Status of the Poisson's ratio and elastic constant C12 calculations for crystals that contain silver

This report covers 17 crystals that contain silver. For each of them I calculated the Poisson's ratio and elastic constant C12 with PBEsol in the unnamed code, and the table gives the values.

```
crystal             Poisson's ratio  C12 (GPa)
LaAgSb2 (P4/nmm)             0.2849       56.9
AlAgSiS4 (I-4)               0.2996       22.6
Al3Co2Ag (P4/mmm)            0.3047       90.9
MgAg (CsCl type)             0.3096       63.6
AlCuAgIr (P3m1)              0.3188      123.3
CuAgIrRu (P3m1)              0.3213      164.5
Al2CuAgS4 (I-4)              0.3480       69.9
CuAg7 (Fm-3m)                0.3481      107.7
NiAgRu2 (I4/mmm)             0.3491      217.4
NiAg3 (P-6m2)                0.3515      118.0
LiIn2AgS4 (I-4)              0.3515       41.6
CuAg (WC type)               0.3596      119.6
Mg2GaAgSe4 (I-42m)           0.3612       48.0
GaAgSe2 (I-42d)              0.3614       53.9
TiCuAg2 (P3m1)               0.3846      116.4
CdAg2Au (P-3m1)              0.3872      109.2
InAg2Au (P-3m1)              0.4097       94.1
```

InAg2Au comes out with the highest Poisson's ratio in the table, 0.4097, while the lowest Poisson's ratio, 0.2849, belongs to LaAgSb2. Knowing the elastic constant C12 of a crystal here tells me little about its Poisson's ratio. For the 4 entries that contain aluminium, I get a mean Poisson's ratio of 0.3178. The other crystals give a mean of 0.3523.